**Calculated values of effective hole mass, elastic constant C33 and estimated Vickers hardness across crystals of space group P3m1**

The table that follows reports the effective hole mass, elastic constant C33 and estimated Vickers hardness of 9 crystals of space group P3m1, each calculated with PBEsol in VASP.

\begin{tabular}{lrrr}
\hline
crystal & hole mass (mₑ) & C33 (GPa) & estimated Vickers hardness (GPa) \\
\hline
Al2BN3 & 0.83 & 584 & 16.87 \\
AlB2PN2 & 0.37 & 524 & 20.44 \\
Al2GaN3 & 0.71 & 424 & 17.27 \\
Al3GaIn2N6 & 0.63 & 336 & 12.68 \\
B3SbAsP & 0.27 & 327 & 17.25 \\
Si5Ge & 0.19 & 187 & 9.12 \\
Al6SbAs3P2 & 0.28 & 148 & 5.66 \\
Al2GaAs3 & 0.18 & 141 & 6.13 \\
Al2InAs3 & 0.16 & 128 & 5.18 \\
\hline
\end{tabular}

- Of all the entries, AlB2PN2 reaches the highest estimated Vickers hardness, 20.44 GPa, whereas Al2InAs3 shows the lowest, 5.18 GPa.
- As a rule, though not without exceptions, a higher elastic constant C33 goes along with a higher estimated Vickers hardness in this set.
- Compare Al2BN3 with Al2GaN3. The elastic constant C33 is higher for Al2BN3 (584 GPa against 424 GPa), but the estimated Vickers hardness of Al2BN3 is lower (16.87 GPa against 17.27 GPa).
- Of the entries, 3 crystals contain boron, and their mean estimated Vickers hardness is 18.19 GPa, whereas the remaining crystals average 9.34 GPa.

Whether all of these crystals can be made is not something these calculations reveal, and some of them have so far existed only on paper.